## A survey of density of states near the Fermi level and maximum atomic spin moment in films with (100) faces

This table gathers the density of states near the Fermi level and maximum atomic spin moment of 7 films with (100) faces, all computed at the LDA level with CP2K 2026.2. The atomic positions and cell shapes come from a prior relaxation at the PBE level.

| crystal | crystal structure | film | DOS within 0.2 eV of the Fermi level (states/eV per atom) | max. spin moment of an atom (μB) |
|---|---|---|---|---|
| TiVO4(100) | Cmmm | 6.5 Å | 0.24 | 1.05 |
| ZrCoH3(100) | Cmcm | 3.5 Å | 0.42 | 1.14 |
| VO2(100) | rutile | 4.6 Å | 0.43 | 1.14 |
| CaMnSi(100) | P4/nmm | 9.8 Å | 0.83 | 2.88 |
| FeNi(100) | C2/m | 8.2 Å | 1.10 | 2.97 |
| Mn2Al5(100) | P4/mbm | 13.2 Å | 0.55 | 3.22 |
| Mn2FeSn(100) | Ama2 | 8.6 Å | 0.98 | 3.83 |

Crystals with a higher density of states near the Fermi level tend, on the whole, to have a larger maximum atomic spin moment as well. The trend fails for CaMnSi(100) against Mn2Al5(100): CaMnSi(100) leads in density of states near the Fermi level (0.83 states/eV per atom against 0.55 states/eV per atom), but its maximum atomic spin moment is smaller (2.88 μB against 3.22 μB).

The 3 crystals that contain manganese have a mean maximum atomic spin moment of 3.31 μB, the others one of 1.57 μB. The spread in maximum atomic spin moment is bounded by TiVO4(100), at 1.05 μB, and Mn2FeSn(100), at 3.83 μB.